Below, the table shows the minimum direct gap and ionisation energy of 10 films with (010) faces that contain chlorine, as we calculate them with PBE in Quantum ESPRESSO.

| crystal | crystal structure | film | minimum direct gap (eV) | ionisation energy (eV) |
|---|---|---|---|---|
| BaCl2(010) | Pnma | 4.7 Å | 5.742 | 7.856 |
| CaCl2(010) | Pnnm | 13.0 Å | 5.390 | 7.857 |
| NaLiCl2O8(010) | Amm2 | 3.4 Å | 5.305 | 7.398 |
| BaCSNCl(010) | P2_1/m | 9.3 Å | 4.105 | 5.777 |
| Cs2BrCl(010) | C2/m | 10.2 Å | 3.878 | 5.294 |
| Ca2ClF3(010) | – | 8 Å, Cl at the surface | 3.466 | 6.818 |
| GaCuAsCl(010) | Cc | 3.9 Å | 2.195 | 5.650 |
| Bi4PClO4(010) | C2/m | 3.9 Å | 1.234 | 4.632 |
| Cu2ICl(010) | Pmc2_1 | 21.0 Å | 0.809 | 4.765 |
| Y2Cl3(010) | C2/m | 7.7 Å | 0.208 | 2.947 |

CaCl2(010) has the highest ionisation energy in the table (7.857 eV), and Y2Cl3(010) has the lowest ionisation energy (2.947 eV). The ionisation energy and the minimum direct gap mostly rise together: a higher ionisation energy usually comes with a larger minimum direct gap. Compared with BaCl2(010), CaCl2(010) goes against the trend. It has a higher ionisation energy, 7.857 eV instead of 7.856 eV, and still its minimum direct gap of 5.390 eV is smaller than the 5.742 eV of BaCl2(010).